For this part of the report, 11 crystals of space group Imma that contain fluorine were calculated with r2SCAN in VASP 6.6.1, and their band gap on the k-point mesh and maximum atomic spin moment are given in the table. The atomic positions and cell shapes came from an earlier relaxation with PBE+U. A gap below 0.1 eV counts as zero. The mean atomic mass followed from the formula and was therefore not one of the calculated results.

| crystal | mean atomic mass (u) | gap on the k-point mesh (eV) | max. spin moment of an atom (μB) |
|---|---|---|---|
| MnAlTl2F7 | 56.70 | 2.5 | 4.6 |
| CsTlCoF6 | 56.69 | 0.4 | 2.8 |
| KFePtF5 | 48.13 | 0.9 | 3.7 |
| RbNiRhF6 | 40.12 | 1.6 | 1.7 |
| RbCrAgF6 | 39.92 | 0.0 | 2.7 |
| RbCrFeF6 | 34.14 | 0.4 | 3.7 |
| Na2InNiF7 | 32.04 | 2.8 | 1.8 |
| KGaCoF6 | 31.30 | 1.8 | 2.8 |
| K2MnNiF7 | 29.53 | 0.8 | 3.7 |
| Li2MnCdF7 | 28.56 | 0.5 | 3.7 |
| Na2MnNiF7 | 26.60 | 0.5 | 3.8 |

Na2InNiF7 came out with the largest band gap on the k-point mesh, 2.8 eV, and RbCrAgF6 with the smallest band gap on the k-point mesh, 0.0 eV. Sorting the crystals by band gap on the k-point mesh did not bring them into any recognisable order of mean atomic mass.